**Computed minimum optical phonon frequency and Young's modulus of selected crystals of space group Imm2**

This table collects calculated minimum optical phonon frequency and Young's modulus for 12 crystals of space group Imm2. The calculations were carried out in UPET 0.3.1 with PET-OMat-S.

| crystal | min. optical phonon at Γ (cm⁻¹) | Young's modulus (GPa) |
|---|---|---|
| TaVP2 | 174 | 268.13 |
| Ti3WCN | 147 | 191.17 |
| V4Mn4N | 132 | 236.88 |
| Al2GaP2N | 111 | 144.03 |
| B5Sb3As2 | 103 | 211.70 |
| Al6CoNiRu | 84 | 105.92 |
| TaNbBi2 | 74 | 99.01 |
| Al2GaIn2P5 | 62 | 101.40 |
| Ge9Sn | 50 | 90.31 |
| Al2GaIn2As5 | 49 | 81.72 |
| MnPtTe2 | 45 | 46.60 |
| ZnCd2Te2Se | 36 | 44.09 |

In most cases a higher minimum optical phonon frequency goes with a higher Young's modulus. One exception concerns Ti3WCN and V4Mn4N. The minimum optical phonon frequency is higher for Ti3WCN (147 cm⁻¹) than for V4Mn4N (132 cm⁻¹), while the Young's modulus of Ti3WCN, at 191.17 GPa, is lower than that of V4Mn4N, at 236.88 GPa. The minimum optical phonon frequency is highest for TaVP2, at 174 cm⁻¹, and lowest for ZnCd2Te2Se, at 36 cm⁻¹. Taking the 3 crystals that contain nitrogen on their own gives a mean minimum optical phonon frequency of 130 cm⁻¹, while the rest of the table averages 75 cm⁻¹. Calculations of this kind do not show whether all of these crystals can actually be made, and some of them exist only on paper.